The table lists the formation energy, density and mean nearest-neighbour distance of 9 crystals of three elements, calculated with LDA in SIESTA 5.4.2.

| crystal | formation energy (eV/atom) | density (g/cm³) | mean nearest-neighbour distance (Å) |
|---|---|---|---|
| Be2BiI (P3m1) | 0.324 | 5.9 | 2.44 |
| ZrNb3Si4 (Pm) | −0.723 | 6.5 | 2.51 |
| TiNbC2 (P4/mmm) | −0.858 | 6.6 | 2.17 |
| SrGa2Ir3 (P6/mmm) | −0.471 | 12.9 | 2.63 |
| ZrTi2N3 (C2/c) | −2.366 | 6.3 | 2.11 |
| Zn2TeSe (R3m) | −0.369 | 5.6 | 2.48 |
| CdSn3Te4 (P-43m) | 0.066 | 5.0 | 2.89 |
| MoSiGe (I4mm) | −0.364 | 7.8 | 2.61 |
| TiCo2O4 (spinel) | −1.996 | 5.5 | 1.89 |

Across the table, the mean nearest-neighbour distance spans from 1.89 Å for TiCo2O4 up to 2.89 Å for CdSn3Te4. In most cases, the crystals with the higher formation energy also have the larger mean nearest-neighbour distance. The tendency does not hold for Be2BiI and SrGa2Ir3. Although Be2BiI has a higher formation energy, 0.324 eV/atom compared with −0.471 eV/atom, its mean nearest-neighbour distance of 2.44 Å is smaller than the 2.63 Å of SrGa2Ir3.

Measured volumes are usually slightly larger than those from LDA. The densities reported here are thus expected to be slightly too high.